## Films with (11-20) faces, calculated ionisation energy, surface energy and band gap

Logged here are 9 films with (11-20) faces with their ionisation energy, surface energy and band gap, computed at the PBEsol level using VASP.

```
crystal           crystal structure    film  ionisation energy (eV)  surface energy (J/m²)  band gap (eV)
CaZn2Sb2(11-20)               P-3m1   6.6 Å                    4.04                    0.6            0.4
CuH(11-20)                 wurtzite   4.2 Å                    4.68                    0.7            0.8
MgSiN2(11-20)                   R3m   7.7 Å                    4.83                    1.1            1.5
InCuO2(11-20)                   R3m   3.4 Å                    5.19                    0.7            0.8
Be3CdSeS3(11-20)                R3m   9.0 Å                    5.39                    0.2            1.7
GaAlP2(11-20)                  P3m1   9.6 Å                    5.63                    0.8            1.6
BN(11-20)                  wurtzite   6.4 Å                    6.52                    2.6            3.5
CdSnO3(11-20)                   R-3   5.5 Å                    6.73                    1.1            1.4
ZnSiO3(11-20)                   R3m  11.0 Å                    6.84                    0.0            2.6
```

- There is a general tendency in the table for a higher ionisation energy to go with a larger band gap, although it does not hold for every pair.
- CdSnO3(11-20) goes against this: its ionisation energy is higher than that of Be3CdSeS3(11-20) (6.73 eV against 5.39 eV), yet its band gap is smaller (1.4 eV against 1.7 eV).
- Taking only the 3 crystals that contain oxygen gives a mean ionisation energy of 6.25 eV. The rest of the table gives 5.18 eV.